### Crystals of three elements and their calculated shear modulus, net spin moment per atom and bulk modulus

Calculated values of the shear modulus, net spin moment per atom and bulk modulus are reported for 7 crystals of three elements. All calculations were performed with VASP at the PBE level.

| crystal | shear modulus (GPa) | net moment per atom (μB) | bulk modulus (GPa) |
|---|---|---|---|
| VNiSi (half-Heusler) | 72 | 0.31 | 167 |
| GdLuO3 (P3m1) | 36 | 1.40 | 142 |
| RbVF3 (cubic perovskite) | 35 | 0.00 | 67 |
| MnCdO2 (C2/m) | 41 | 0.00 | 136 |
| FeNi2Pt (Pmmm) | 76 | 1.11 | 201 |
| Fe2CoAg (Pmmm) | 43 | 1.76 | 134 |
| CrPbO3 (cubic perovskite) | 49 | 0.40 | 177 |

A higher bulk modulus is generally accompanied by a higher shear modulus, although the trend is not strict. One counterexample is found in GdLuO3, whose bulk modulus is higher than that of Fe2CoAg (142 GPa against 134 GPa) while its shear modulus is lower (36 GPa against 43 GPa). When the crystals are divided according to whether they contain oxygen, mean shear moduli of 42 GPa (for the 3 that do) and 56 GPa (for the others) are obtained. The highest shear modulus is found for FeNi2Pt (76 GPa), the lowest for RbVF3 (35 GPa).